Listed below are 20 crystals that contain zinc with their band gap and density. These are calculated values, obtained with LDA in SIESTA.

\begin{tabular}{lrrr}
\hline
crystal & structure & band gap (eV) & density (g/cm³) \\
\hline
MgZnS2 & R-3m & 1.838 & 2.891 \\
Zn2PCl & P3m1 & 0.000 & 3.904 \\
Mg2ZnCdSO3 & Pm & 0.713 & 4.383 \\
ZnAl2Se4 & I-4 & 2.305 & 4.472 \\
Mg3ZnO4 & Pm-3m & 2.531 & 4.559 \\
ZnSiAs2 & I-42d & 1.137 & 4.834 \\
Mg2ZnO3 & I4/mmm & 2.682 & 4.862 \\
Zn2PI & P3m1 & 0.890 & 4.951 \\
Zn3P2 & Pn-3m & 0.000 & 5.019 \\
Zn2SbBr & R3m & 0.000 & 5.043 \\
ZnS & rock salt & 0.000 & 5.190 \\
Sr2ZnPdO4 & P4/mmm & 0.000 & 5.237 \\
ZnSe & P6\_3/mmc & 0.000 & 5.533 \\
Zn2Cd4Te3S3 & C2 & 0.661 & 5.536 \\
ZnSnSbAs & I2\_12\_12\_1 & 0.000 & 5.766 \\
Zn4Te3Se & Amm2 & 0.869 & 5.894 \\
ZnGa4CdO8 & F-43m & 2.176 & 6.475 \\
Zn4Te3Se & Pm-3m & 0.000 & 7.180 \\
ZnCdRh4O8 & F-43m & 0.706 & 7.584 \\
Hf2ZnGeO6 & R3 & 2.307 & 8.338 \\
\hline
\end{tabular}

I see no clear relation between the band gap and the density in this table. For ZnAl2Se4 and Hf2ZnGeO6, the band gap hardly differs (2.305 eV against 2.307 eV), while the density differs clearly (4.472 g/cm³ against 8.338 g/cm³). The 4 crystals that contain magnesium have a mean density of 4.174 g/cm³, the others one of 5.685 g/cm³. In the table, Hf2ZnGeO6 has the highest density and MgZnS2 the lowest density, with values of 8.338 g/cm³ and 2.891 g/cm³ respectively.

Whether each of these crystals can be made is not something these calculations reveal, and a number of them exist only on paper.